Minimum direct gaps of crystals of space group Pmn2_1 that contain sulfur

We now look at 7 crystals of space group Pmn2_1 that contain sulfur. Their minimum direct gaps, as given below, come from GLLB-SC calculations carried out in GPAW. We take the crystal structures as relaxed earlier with PBEsol. The mean atomic mass is not a calculated result. It follows directly from the chemical formula.

```
crystal    mean atomic mass (u)  minimum direct gap (eV)
GePbSeS                   97.72                      0.9
CdPbS2                    95.93                      2.3
Ga2SeS                    62.62                      2.7
AlCd2AgS4                 60.99                      3.0
Zn2SeS                    60.45                      2.8
ZnCu2SiS4                 43.60                      3.0
MgZn3S4                   43.59                      4.2
```

There is a general tendency for the mean atomic mass to be lower in crystals whose minimum direct gap is larger. An exception appears with AlCd2AgS4 and Zn2SeS. The mean atomic mass of AlCd2AgS4 is higher (60.99 u, against 60.45 u for Zn2SeS), even though AlCd2AgS4 has the larger minimum direct gap (3.0 eV, against 2.8 eV). For the minimum direct gap, the two extremes are MgZn3S4, at 4.2 eV, and GePbSeS, at 0.9 eV. The mean minimum direct gap is 3.3 eV among the 3 crystals that contain zinc and 2.2 eV among the rest.

These calculations are silent on whether the crystals can be made in practice. Several of them may exist only on paper.